**Crystals of three elements compared by minimum direct gaps**

Listed are 10 crystals of three elements together with their minimum direct gaps. The values were calculated in PySCF with LDA. All structures used here were previously relaxed with PBEsol. The column giving the mean atomic mass follows from the formula and therefore carries no computational uncertainty.

```
crystal,structure,minimum direct gap (eV),mean atomic mass (u)
HfSn3O8,Pmmm,0.813,55
BaLiSb,P6_3/mmc,0.821,89
ZnSiAs2,I-42d,1.001,61
WMoO6,Amm2,1.403,47
LiZnP,half-Heusler,1.495,34
SnSiO4,Cmmm,1.868,35
BaTiO3,Amm2,2.334,47
Zr3Ge3N8,R3,2.349,43
SrHF,half-Heusler,4.534,36
AlBN2,P3m1,5.200,16
```

With 5.200 eV, AlBN2 shows the largest minimum direct gap of the set, while HfSn3O8, with 0.813 eV, shows the smallest. In general, a larger minimum direct gap goes together with a lower mean atomic mass in this set, although the relation is not strict. One departure from this pattern concerns Zr3Ge3N8 and LiZnP. The minimum direct gap of Zr3Ge3N8 is larger (2.349 eV against 1.495 eV), while its mean atomic mass is higher (43 u against 34 u).